### Table of density of states near the Fermi level, work function and maximum atomic spin moment for films that contain cobalt

For 7 films that contain cobalt, density of states near the Fermi level, work function and maximum atomic spin moment were calculated with r2SCAN using the unnamed code and are tabulated below. Structures were relaxed beforehand with LDA.

| crystal | crystal structure | film | DOS within 0.2 eV of the Fermi level (states/eV per atom) | work function (eV) | max. spin moment of an atom (μB) |
|---|---|---|---|---|---|
| Fe3CoB2(110) | Fmm2 | 3.5 Å | 0.5 | 4.149 | 2.6 |
| FeCo2Pt(010) | C2/m | 7.7 Å | 0.9 | 4.402 | 3.1 |
| FeCo2Pt3(11-20) | – | 8 Å, Fe at the surface | 0.8 | 4.747 | 3.3 |
| Co2NiPt3(11-20) | – | 8 Å, Ni at the surface | 0.9 | 4.763 | 2.1 |
| CoPt(11-20) | R-3m | 8.0 Å | 1.0 | 4.780 | 2.2 |
| Co2Ni2Pd(110) | I4mm | 3.5 Å | 0.9 | 4.788 | 2.1 |
| Co2Pt3Ir(11-20) | – | 8 Å, Ir at the surface | 0.9 | 5.109 | 2.1 |

At 5.109 eV, the work function of Co2Pt3Ir(11-20) is the largest work function in the table. At 4.149 eV, that of Fe3CoB2(110) is the smallest work function. On the whole, the work function is smaller where the maximum atomic spin moment is larger. Compared with Fe3CoB2(110), FeCo2Pt3(11-20) has the larger maximum atomic spin moment (3.3 μB against 2.6 μB), yet its work function of 4.747 eV is larger than the 4.149 eV of Fe3CoB2(110).